The table lists maximum atomic spin moment, band gap and volume per atom for 9 crystals that contain rubidium, all computed with r2SCAN in the unnamed plane-wave code.

```
crystal                    max. spin moment of an atom (μB)  band gap (eV)  volume per atom (Å³)
RbMnF3 (cubic perovskite)                             4.216           3.72                15.085
RbFeF4 (P4/mmm)                                       3.945           2.43                16.105
RbErO2 (R-3m)                                         2.954           2.80                16.788
Rb3CeF6 (Fm-3m)                                       0.928           0.70                23.647
Rb3Cr2Cl9 (P6_3/mmc)                                  2.648           2.44                27.137
Rb3Mo2Cl9 (P6_3/mmc)                                  1.333           1.47                27.764
RbCeSeO (Pmm2)                                        0.859           0.51                31.655
RbNaCuBr4 (I-4m2)                                     0.495           0.32                36.458
CsRbCuBr4 (I-4m2)                                     0.480           0.79                39.233
```

A larger maximum atomic spin moment usually goes with a smaller volume per atom. Compare Rb3Cr2Cl9 and Rb3CeF6: the maximum atomic spin moment of Rb3Cr2Cl9 is larger (2.648 μB against 0.928 μB), while its volume per atom is larger (27.137 Å³ against 23.647 Å³). The volume per atom averages 18.279 Å³ over the 3 crystals that contain fluorine and 29.839 Å³ over the rest. CsRbCuBr4 tops the table in volume per atom with 39.233 Å³, while RbMnF3 sits at the bottom with 15.085 Å³.